Using SevenNet-l3i5 in SevenNet, we calculate the minimum optical phonon frequency, elastic constant C11, longitudinal speed of sound and elastic constant C44 for each of 9 crystals of space group P3m1. The table shows the values.

```
crystal	min. optical phonon at Γ (cm⁻¹)	C11 (GPa)	longitudinal speed of sound (km/s)	C44 (GPa)
Y2Sc3InN6	76.49	326.7	7.6	97.36
HfTiVN3	126.13	363.5	6.4	115.07
Ta2WCN2	95.36	533.7	6.1	154.16
Si3Ge2Sn	60.66	114.8	5.2	30.82
Mg4TeSeS2	39.76	71.8	4.9	15.97
MgZn3Se4	34.11	76.5	4.1	14.72
In6As5P	28.06	82.7	3.9	20.69
MgCd5Se3S3	23.51	70.6	3.9	13.45
InAu2Pd	51.05	95.0	2.9	32.50
```

The longitudinal speed of sound is highest for Y2Sc3InN6, at 7.6 km/s, and lowest for InAu2Pd, at 2.9 km/s. Crystals with a higher longitudinal speed of sound mostly have a higher minimum optical phonon frequency as well. The tendency does not hold for MgZn3Se4 and InAu2Pd. Although MgZn3Se4 has the higher longitudinal speed of sound of the two, 4.1 km/s against 2.9 km/s, its minimum optical phonon frequency of 34.11 cm⁻¹ is lower than the 51.05 cm⁻¹ of InAu2Pd. The 3 crystals that contain nitrogen have a mean longitudinal speed of sound of 6.7 km/s, the others one of 4.2 km/s.